**Calculated volume per atom and density of crystals that contain tin**

Listed below are the volume per atom and density of 10 crystals that contain tin. The numbers come from calculations with LDA as the method and VASP 6.6.1 as the code. The column of mean atomic mass comes from the formula, not from the calculations.

| crystal | structure | mean atomic mass (u) | volume per atom (Å³) | density (g/cm³) |
|---|---|---|---|---|
| SnPbSb2 | P-6m2 | 142.36 | 34.857 | 6.78 |
| SiSnPb3 | R3m | 153.68 | 34.174 | 7.47 |
| Ge3SnPb4 | Pmm2 | 145.67 | 32.003 | 7.56 |
| Ge2Sn2Se3S | R-3m | 81.46 | 22.613 | 5.98 |
| CdSn3S4 | Pm-3m | 74.60 | 22.102 | 5.60 |
| Si14GeSn | P-42m | 36.53 | 20.666 | 2.94 |
| Ta6SnSb | F4_132 | 165.77 | 17.791 | 15.47 |
| Sr2NbSnO6 | P4/mmm | 48.29 | 12.998 | 6.17 |
| Sc2GeSnO7 | Cm | 35.75 | 12.944 | 4.59 |
| Hf3SnO8 | Pmm2 | 65.18 | 10.725 | 10.09 |

Of all crystals in the table, Ta6SnSb has the highest density, at 15.47 g/cm³, and Si14GeSn the lowest, at 2.94 g/cm³. As a rule, where the density is higher, the mean atomic mass is higher too. Compare Hf3SnO8 with SnPbSb2: although Hf3SnO8 has the higher density, 10.09 g/cm³ as opposed to 6.78 g/cm³, its mean atomic mass (65.18 u) is lower than that of SnPbSb2 (142.36 u). Comparing SnPbSb2 with Hf3SnO8, the mean atomic mass is larger for SnPbSb2, but the volume per atom is larger as well, 34.857 Å³ against 10.725 Å³. This is why SnPbSb2 is the less dense crystal. Likewise, the density of Sr2NbSnO6 is higher than that of CdSn3S4, with 6.17 g/cm³ against 5.60 g/cm³, while the mean atomic mass of Sr2NbSnO6 is lower, at 48.29 u against 74.60 u. Density is the mean atomic mass divided by the volume per atom. For CdSn3S4 the heavier atoms are outweighed by the larger volume, 22.102 Å³ compared with 12.998 Å³ for Sr2NbSnO6, so CdSn3S4 ends up less dense. A mean density of 5.27 g/cm³ is found for the 4 crystals that contain germanium, compared with 8.60 g/cm³ for all others.